Using VASP at the LDA level, we calculated the basal-plane product of resistivity and mean free path and volume per atom of 10 crystals that contain aluminium. The results are tabulated below.

```
crystal,basal-plane product of resistivity and mean free path (×10⁻¹⁶ Ω m²),volume per atom (Å³)
AlNiCu (P3m1),8.9,11.7
Al2CoRu (P4/mmm),9.4,12.0
AlCu (R-3m),6.5,13.0
Al2Ni (P-3m1),9.8,13.2
TiAl2Ni (P4/mmm),11.2,13.3
AlCuPt (P3m1),8.3,13.6
TiAl2Pt (P4/mmm),22.2,14.7
TiAl2Rh (P3m1),8.9,14.8
TiAl (P4/mmm),7.8,15.4
TiAl2Ag (P3m1),9.8,15.8
```

Of the crystals listed, TiAl2Pt has the largest basal-plane product of resistivity and mean free path (22.2 ×10⁻¹⁶ Ω m²) and AlCu the smallest (6.5 ×10⁻¹⁶ Ω m²). No clear trend links the volume per atom to the basal-plane product of resistivity and mean free path across this set. For TiAl2Pt, the volume per atom is 14.7 Å³ and the basal-plane product of resistivity and mean free path 22.2 ×10⁻¹⁶ Ω m². For TiAl2Rh, the figures are 14.8 Å³ and 8.9 ×10⁻¹⁶ Ω m², so a similar volume per atom comes with a clearly different basal-plane product of resistivity and mean free path.